**Point defects in crystals that contain gallium, calculated maximum gap near the Fermi level, distance to the site's neighbours and change in volume per atom**

Below are maximum gap near the Fermi level, distance to the site's neighbours and change in volume per atom of 18 point defects in crystals that contain gallium. We calculated them with the unnamed code at the r2SCAN level.

```
crystal       crystal structure                      defect  max. gap near the Fermi level (eV)  mean distance to neighbours (Å)  change in volume (%)
GaSb                zinc blende  Ca-doped, cell of 32 atoms                                0.28                            2.967                   2.9
GaIn2As3                   Imm2  Si-doped, cell of 30 atoms                                0.33                            2.497                  -0.3
Ga2HgSe4                    I-4                    12.5% Bi                                0.40                            2.762                   3.8
AlGaIn2Sb3As                 Cm  Si-doped, cell of 32 atoms                                0.45                            2.574                  -0.7
GaB5As6                      Cm  Si-doped, cell of 36 atoms                                0.51                            2.044                  -0.7
GaAs                   wurtzite  Au-doped, cell of 36 atoms                                0.57                            2.501                   0.3
Ga2O3                      C2/m                    12.5% Ni                                0.78                            1.975                  -0.9
AlGaCu2S4                 I-42m  Br-doped, cell of 32 atoms                                0.92                            2.689                   3.1
Al7GaAs8                  P-4m2  Pb-doped, cell of 32 atoms                                1.04                            2.761                   2.7
Zn3Ga2Se6                    R3  Sb-doped, cell of 33 atoms                                1.12                            2.578                   1.4
GaIn3P4                      Cm  Zn-doped, cell of 32 atoms                                1.15                            2.373                  -1.8
Ga2AsP                       Cm                     12.5% S                                1.35                            2.462                   1.0
AlGaIn2P4                    Pm                    6.25% Si                                1.39                            2.487                   0.6
Ga2Se3                   I4_1md  Sb-doped, cell of 40 atoms                                1.45                            2.627                   1.4
AgGaS2                    I-42d  In-doped, cell of 32 atoms                                1.46                            2.464                   1.7
GaAlP2                      R3m                      25% Si                                1.56                            2.314                  -1.3
InGaZnO4                    R3m  Mg-doped, cell of 49 atoms                                1.92                            1.994                   0.0
YGaO3                    P6_3cm  Sn-doped, cell of 30 atoms                                2.79                            2.121                   2.9
```

In this table, change in volume per atom and distance to the site's neighbours tend to rise together. An example against the trend: Sn-doped YGaO3 has a change in volume per atom of 2.9 %, Si-doped AlGaIn2Sb3As one of -0.7 %. The distance to the site's neighbours of Sn-doped YGaO3 is 2.121 Å, which is smaller than 2.574 Å for Si-doped AlGaIn2Sb3As. Ga2HgSe4 with 12.5% Bi has the largest change in volume per atom here (3.8 %). Zn-doped GaIn3P4 has the smallest (-1.8 %).